# Crystals that contain aluminium and their formation energy and density

This update covers 13 crystals that contain aluminium, with the formation energy and density of each calculated with r2SCAN+rVV10 in VASP.

| crystal | formation energy (eV/atom) | density (g/cm³) |
|---|---|---|
| AlBN2 (Pmma) | −1.00 | 2.360 |
| Na2AlGaS4 (I-4) | −1.32 | 2.547 |
| AlP2N3 (P-3m1) | −0.06 | 2.998 |
| Al2IN (P-6m2) | −0.34 | 3.917 |
| NbAl3 (I4/mmm) | −0.48 | 4.610 |
| AlB3Sb2N2 (P3m1) | 0.28 | 4.711 |
| AlCo (CsCl type) | −0.57 | 6.390 |
| Nb2AlN (P6_3/mmc) | −0.82 | 6.701 |
| Al2Mo3 (P4/mbm) | 0.00 | 7.512 |
| TiAl2W (P4/mmm) | −0.17 | 7.636 |
| ZrHf3Al2C2 (P3m1) | −0.81 | 8.800 |
| Hf2AlN (P6_3/mmc) | −1.26 | 10.679 |
| Al3GaIr4 (Im-3m) | −0.90 | 14.182 |

The formation energy is highest for AlB3Sb2N2 and lowest for Na2AlGaS4, with values of 0.28 eV/atom and −1.32 eV/atom. Put side by side, the density and formation energy values show no clear pattern.